Calculated mean nearest-neighbour distance and band gap of crystals of space group P3m1 that contain selenium

This table contains the mean nearest-neighbour distance and band gap of 16 crystals of space group P3m1 that contain selenium. All values were obtained from calculations with PBEsol in SIESTA.

| crystal | mean nearest-neighbour distance (Å) | band gap (eV) |
|---|---|---|
| ZnHg2Se3 | 2.5425 | 0.00 |
| PtTeSe | 2.6222 | 0.00 |
| Hg6TeSe4S | 2.6485 | 0.00 |
| Cu2SeS | 2.2808 | 0.00 |
| NiPdTeSe | 2.5929 | 0.00 |
| InCuSeS | 2.3953 | 0.00 |
| Zn6TeSe4S | 2.4450 | 0.36 |
| AgAsSe2 | 2.5164 | 0.42 |
| AgSbSe2 | 2.6338 | 0.44 |
| CdPbTeSe | 2.7666 | 0.65 |
| Cd6SeS5 | 2.5370 | 0.83 |
| Zn2CdSe3 | 2.4888 | 0.85 |
| CdPbSe2 | 2.7197 | 0.88 |
| AgBiSe2 | 2.6822 | 0.89 |
| MgZnCd2Se4 | 2.5686 | 0.96 |
| Mg4TeSeS2 | 2.5309 | 1.44 |

Among these crystals, the mean nearest-neighbour distance is largest for CdPbTeSe (2.7666 Å) and smallest for Cu2SeS (2.2808 Å). For the crystals considered here, the mean nearest-neighbour distance and the band gap vary largely independently of each other. Although the mean nearest-neighbour distance of ZnHg2Se3 (2.5425 Å) is close to that of Cd6SeS5 (2.5370 Å), the two differ markedly in band gap, with 0.00 eV and 0.83 eV.